## Calculated volume per atom, density, density of states near the Fermi level and Fermi velocity for crystals of space group P4/mmm

The volume per atom, density, density of states near the Fermi level and Fermi velocity shown for these 6 crystals of space group P4/mmm come from PBE+D3(BJ) calculations run in GPAW.

```
crystal  volume per atom (Å³)  density (g/cm³)  DOS within 0.2 eV of the Fermi level (states/eV per atom)  mean Fermi velocity (×10⁵ m/s)
Al2AsN                 13.535             4.38                                                      0.178                            3.74
AgSe3                  21.472             6.67                                                      0.433                           10.79
Al3Cu                  14.446             4.15                                                      0.292                           11.05
GaCuS2                 15.517             5.28                                                      0.376                            6.99
LuGaIn2                21.536             9.14                                                      0.406                            7.28
AuSe3                  21.534             8.36                                                      0.441                           11.20
```

LuGaIn2 has the highest density in the table (9.14 g/cm³). The lowest belongs to Al3Cu (4.15 g/cm³). Where the density is higher, the volume per atom is usually larger as well. Al2AsN has a higher density than Al3Cu (4.38 g/cm³ against 4.15 g/cm³). Its volume per atom, at 13.535 Å³, is nevertheless smaller than the 14.446 Å³ of Al3Cu. To obtain the density in g/cm³, divide the mean atomic mass in u by the volume per atom in Å³ and multiply by 1.6605.